Listed here are density and volume per atom for 10 crystals that contain tantalum. The values were obtained from calculations with PET-MAD-S 1.6 in UPET 0.3.1. Values of mean atomic mass are taken from the formula and were not calculated.

```
crystal            density (g/cm³)  mean atomic mass (u)  volume per atom (Å³)
TaVB2 (Amm2)                10.338                 63.38                10.180
HfTi2TaN4 (I-4m2)           10.248                 63.90                10.354
Sc2TaNbN4 (P3m1)             8.046                 52.47                10.829
Ta5N6 (P6_3/mcm)            13.474                 89.89                11.078
HfTa2NbO8 (Imm2)             8.816                 63.44                11.950
Sc2TaBiN4 (P-6m2)            9.098                 66.98                12.225
TaRuN2 (P3m1)               10.322                 77.51                12.469
TaW3Si8 (Cmmm)               9.771                 79.76                13.556
Ti3TaSi4 (Pmmm)              6.144                 54.61                14.759
Ta2W3 (Fmmm)                18.199                182.68                16.668
```

Where the mean atomic mass is higher, the density is usually higher too. An exception is seen for Sc2TaBiN4 and TaVB2: Sc2TaBiN4 has the higher mean atomic mass of the two (66.98 u against 63.38 u), yet its density is lower (9.098 g/cm³ against 10.338 g/cm³). That Sc2TaBiN4 is less dense than TaVB2 despite heavier atoms is due to the room the atoms take up. Each occupies 12.225 Å³, compared with 10.180 Å³ in TaVB2, and density is mean atomic mass over volume per atom. Ta2W3 shows the highest density of the table and Ti3TaSi4 the lowest.